The table lists 6 films that contain strontium with their density of states near the Fermi level and work function, calculated with PBE in Quantum ESPRESSO. The crystal structures had been relaxed beforehand with PBEsol.

| crystal | crystal structure | film | DOS within 0.2 eV of the Fermi level (states/eV per atom) | work function (eV) |
|---|---|---|---|---|
| Sr2VO4(001) | I4/mmm | 18.8 Å | 0.343 | 1.80 |
| SrPd2Ge2(100) | I4/mmm | 8.7 Å | 0.573 | 3.80 |
| Sr2AuC(001) | Cmcm | 12.5 Å | 0.880 | 2.90 |
| SrCaLa2(11-20) | – | 8 Å, Ca at the surface | 1.874 | 2.82 |
| BaSrLa2(11-20) | – | 8 Å, Ba at the surface | 1.880 | 2.42 |
| SrLa(11-20) | WC type | 3.9 Å | 2.274 | 2.62 |

Of all entries, the work function is largest for SrPd2Ge2(100), at 3.80 eV, and smallest for Sr2VO4(001), at 1.80 eV. Sorting by the density of states near the Fermi level gives no clear ordering of the work function.